Table of maximum gap near the Fermi level and maximum atomic spin moment for point defects in crystals that contain sulfur

For 8 point defects in crystals that contain sulfur we calculated maximum gap near the Fermi level and maximum atomic spin moment with HSE06+D3(BJ), using VASP, and collected the results in the table. Before these calculations, the structures were relaxed with r2SCAN.

| crystal | crystal structure | defect | max. gap near the Fermi level (eV) | max. spin moment of an atom (μB) |
|---|---|---|---|---|
| Al2CdS4 | I-4 | Ge-doped, cell of 35 atoms | 2.2 | 0.190 |
| ZnS | wurtzite | Al-doped, cell of 36 atoms | 3.1 | 0.021 |
| Mg2CdSe2S | Cmc2_1 | 8.33% As | 1.5 | 0.328 |
| Ag3SbS3 | R3c | Sn-doped, cell of 42 atoms | 1.3 | 0.043 |
| Li8TeS3 | Pm-3m | As-doped, cell of 48 atoms | 2.8 | 0.313 |
| CuCSN | P6_3mc | Si-doped, cell of 32 atoms | 1.9 | 0.147 |
| Mg2Cd2Te3S | Pmm2 | Ga-doped, cell of 32 atoms | 1.5 | 0.106 |
| ZnCd2SeS2 | Imm2 | Au-doped, cell of 30 atoms | 1.1 | 0.238 |

The maximum atomic spin moments do not follow the maximum gaps near the Fermi level in any recognisable pattern. The largest maximum atomic spin moment in the table belongs to Mg2CdSe2S with 8.33% As, at 0.328 μB. At the other end is Al-doped ZnS, with 0.021 μB.